**Calculated maximum zone-centre phonon frequency without LO shift, band gap, minimum optical phonon frequency and density for crystals that contain oxygen**

For each of 14 crystals that contain oxygen, the following table gives the maximum zone-centre phonon frequency without LO shift, band gap, minimum optical phonon frequency and density as calculated with r2SCAN+rVV10 in the unnamed plane-wave code.

| crystal | max. phonon at Γ, no LO shift (cm⁻¹) | band gap (eV) | min. optical phonon at Γ (cm⁻¹) | density (g/cm³) |
|---|---|---|---|---|
| HgPb3O4 (P4/mmm) | 390.17 | 0.00 | −225.14 | 10.902 |
| BaPbO2 (R-3m) | 511.91 | 0.00 | −152.61 | 6.606 |
| SnO (Pmn2_1) | 527.08 | 1.67 | 103.17 | 5.877 |
| CaZnO2 (P3m1) | 533.43 | 2.01 | 106.26 | 3.959 |
| ZnPb3O4 (P4/mmm) | 579.96 | 0.00 | −324.34 | 9.156 |
| MgPbO3 (R3c) | 592.04 | 1.36 | 134.06 | 7.778 |
| La2TiPbO6 (R-3) | 661.28 | 2.27 | 60.10 | 7.083 |
| Be3HgO4 (I-42m) | 705.57 | 2.05 | 149.42 | 6.792 |
| Sn3PbO8 (Cmmm) | 746.62 | 0.92 | 92.21 | 7.680 |
| TiSnPb2O6 (P4mm) | 772.27 | 2.79 | 37.79 | 8.592 |
| Ba2LaTaO6 (R-3) | 793.16 | 4.20 | 33.84 | 7.152 |
| AlGaCu2O4 (P-3m1) | 800.77 | 1.73 | 62.04 | 5.799 |
| MoO3 (P2_1/m) | 1047.84 | 2.33 | 99.18 | 4.839 |
| Ge2CO6 (C222) | 1186.03 | 4.26 | −189.21 | 3.623 |

For Ba2LaTaO6 and AlGaCu2O4, the maximum zone-centre phonon frequency without LO shift is nearly identical (793.16 cm⁻¹ and 800.77 cm⁻¹), whereas the band gap differs markedly (4.20 eV and 1.73 eV). Crystals with a higher maximum zone-centre phonon frequency without LO shift tend to have a larger band gap as well. Compared with CaZnO2, Sn3PbO8 has a higher maximum zone-centre phonon frequency without LO shift (746.62 cm⁻¹ vs. 533.43 cm⁻¹) and still a smaller band gap (0.92 eV vs. 2.01 eV), contrary to the trend.

For the phonon frequencies tabulated here, negative values correspond to imaginary modes. Such modes indicate that this form of the structure is not stable.